## Crystals that contain sulfur, calculated volume per atom and band gap

VASP calculations with rev-vdW-DF2 provided the volume per atom and band gap of the 8 crystals that contain sulfur in the table. The mean atomic mass is determined by the formula and requires no calculation.

```
crystal     structure  volume per atom (Å³)  band gap (eV)  mean atomic mass (u)
MgTiS3           P4mm                24.464          0.814                    34
Zr3Se2S4         P3m1                23.298          0.413                    62
Hf2PtSe4S2       P3m1                22.734          0.177                   104
HgS            I4/mmm                21.186          0.000                   116
AgAu3S8          Amm2                20.485          0.000                    80
ZrPtS4           P2/m                20.332          0.588                    69
WMo3S8           Imm2                17.881          0.866                    61
AlCuS2           Amm2                17.463          0.000                    39
```

MgTiS3 has the largest volume per atom in the table, 24.464 Å³. The smallest value, 17.463 Å³, belongs to AlCuS2. The band gap does not vary in any consistent way with the volume per atom among these crystals. AgAu3S8 and ZrPtS4 differ little in volume per atom, 20.485 Å³ compared with 20.332 Å³, but considerably in band gap, 0.000 eV compared with 0.588 eV.